Computed volume per atom, degree of spin polarisation near the Fermi level and net spin moment per atom of selected crystals of space group C2/m

The volume per atom, degree of spin polarisation near the Fermi level and net spin moment per atom given here for 6 crystals of space group C2/m are calculated values (PBEsol, VASP).

| crystal | volume per atom (Å³) | degree of spin polarisation (%) | net moment per atom (μB) |
|---|---|---|---|
| MnCoNi2 | 10.73 | 3 | 1.33 |
| Mn3Fe4Ni | 10.85 | 15 | 1.60 |
| BaEuNi4P4 | 16.48 | 17 | 0.70 |
| Co3Ni2 | 10.36 | 68 | 1.23 |
| Ni2PdPt | 12.85 | 68 | 0.51 |
| CsNdNi4As4 | 18.70 | 68 | 0.36 |

With some exceptions, the crystals with a larger volume per atom are those with a smaller net spin moment per atom. One deviation concerns Mn3Fe4Ni and Co3Ni2: with 10.85 Å³ against 10.36 Å³, Mn3Fe4Ni has the larger volume per atom, yet its net spin moment per atom, 1.60 μB, is larger than the 1.23 μB of Co3Ni2. The largest volume per atom in the table is found for CsNdNi4As4, with 18.70 Å³. The smallest volume per atom is that of Co3Ni2, with 10.36 Å³.